Below are calculated values of the lattice parameter a, band gap and minimum optical phonon frequency for 7 crystals of space group P-43m that contain selenium. The method throughout was LDA, run in CP2K 2026.2.

<table>
<tr><th>crystal</th><th>a (Å)</th><th>band gap (eV)</th><th>min. optical phonon at Γ (cm⁻¹)</th></tr>
<tr><td>Zr3TiSe8</td><td>6.437</td><td>0.18</td><td>-48.6</td></tr>
<tr><td>CdHg3Se4</td><td>6.072</td><td>0.00</td><td>18.0</td></tr>
<tr><td>Cs4TiSe4</td><td>6.966</td><td>2.09</td><td>25.0</td></tr>
<tr><td>Rb4TiSe4</td><td>6.699</td><td>2.11</td><td>27.7</td></tr>
<tr><td>Cd3HgSe4</td><td>6.050</td><td>0.00</td><td>27.9</td></tr>
<tr><td>ZnCd3Se4</td><td>5.924</td><td>0.54</td><td>41.8</td></tr>
<tr><td>Zn4Te3Se</td><td>5.918</td><td>1.07</td><td>56.7</td></tr>
</table>

The highest minimum optical phonon frequency in the table belongs to Zn4Te3Se (56.7 cm⁻¹), and the lowest to Zr3TiSe8 (-48.6 cm⁻¹). By and large, the lattice parameter a falls as the minimum optical phonon frequency rises. Crystals whose minimum optical phonon frequency is higher tend to have a lattice parameter a that is smaller. It does not hold for Cs4TiSe4 against Zr3TiSe8: minimum optical phonon frequency 25.0 cm⁻¹ against -48.6 cm⁻¹, but lattice parameter a 6.966 Å against 6.437 Å, so the lattice parameter a of Cs4TiSe4 is larger. Rb4TiSe4 and CdHg3Se4 are a further exception: Rb4TiSe4 has the higher minimum optical phonon frequency (27.7 cm⁻¹ against 18.0 cm⁻¹), yet its lattice parameter a is larger, at 6.699 Å against 6.072 Å. Expect the LDA band gaps to fall short of measured values, as they usually do. Phonon frequencies listed as negative are imaginary frequencies written in the usual way, and they show that this form of the structure is not stable.